Surface energy and mean nearest-neighbour distance of films with (10-11) faces that contain oxygen

For 10 films with (10-11) faces that contain oxygen, the table gives the surface energy and mean nearest-neighbour distance, as calculated with MACE-MPA-0 in MACE.

| crystal | crystal structure | film | surface energy (J/m²) | mean nearest-neighbour distance (Å) |
|---|---|---|---|---|
| TiZnO3(10-11) | R-3 | 8.4 Å | 0.9 | 1.877 |
| TiO2(10-11) | P3_121 | 7.8 Å | 0.3 | 1.823 |
| Y2TeO6(10-11) | R-3 | 9.8 Å | 0.8 | 1.987 |
| AlGaO3(10-11) | R-3 | 16.3 Å | 1.6 | 1.860 |
| Rb2CO3(10-11) | P6_3/mcm | 4.1 Å | 0.1 | 1.810 |
| Ti3O2(10-11) | R-3c | 6.3 Å | 1.7 | 2.002 |
| GeO2(10-11) | P3_121 | 10.3 Å | 1.2 | 1.728 |
| NaNbO3(10-11) | R-3 | 17.9 Å | 0.6 | 1.995 |
| Al2O3(10-11) | R-3c | 6.0 Å | 1.1 | 1.818 |
| La2O3(10-11) | P-3m1 | 11.8 Å | 1.1 | 2.297 |

The surface energy does not follow the mean nearest-neighbour distance in any clear way. The highest surface energy belongs to Ti3O2(10-11), at 1.7 J/m². The lowest belongs to Rb2CO3(10-11), at 0.1 J/m².